## Band gaps of crystals that contain tungsten

For 16 crystals that contain tungsten we calculated the band gaps with HSE06, using VASP, and the results are collected in the table below. Before the calculations, the structures were relaxed with a different method, rev-vdW-DF2. Unlike the other columns, the mean atomic mass comes straight from the chemical formula and was not calculated.

```
crystal	structure	mean atomic mass (u)	band gap (eV)
W2SeS3	P3m1	90	1.504
W3MoSe8	Pmm2	107	1.431
WMoSe2S2	P3m1	84	1.346
WMo3Te8	P-6m2	124	1.142
W2Mo2TeSe7	P3m1	103	1.096
WMoTe3Se	P3m1	124	1.075
W2Mo2Te5Se3	P3m1	120	0.985
WMoTe2SeS	P3m1	108	0.974
W3MoTe4Se4	P3m1	123	0.568
WSeS	P3m1	98	0.000
ZrWTeSe3	P3m1	107	0.000
WMoSnSe6	P3m1	97	0.000
ZrW3Te4Se4	P3m1	122	0.000
WMo2SnTe8	P3m1	126	0.000
WSn4Se8S2	P3m1	90	0.000
ReWO6	Pmma	58	0.000
```

Sorting the crystals by mean atomic mass gives no clear ordering of the band gap. The 3 crystals that contain tin have a mean band gap of 0.000 eV, compared with 0.779 eV for the others. WMo3Te8 and ZrW3Te4Se4 have nearly the same mean atomic mass (124 u and 122 u), yet their band gap differs clearly, 1.142 eV against 0.000 eV.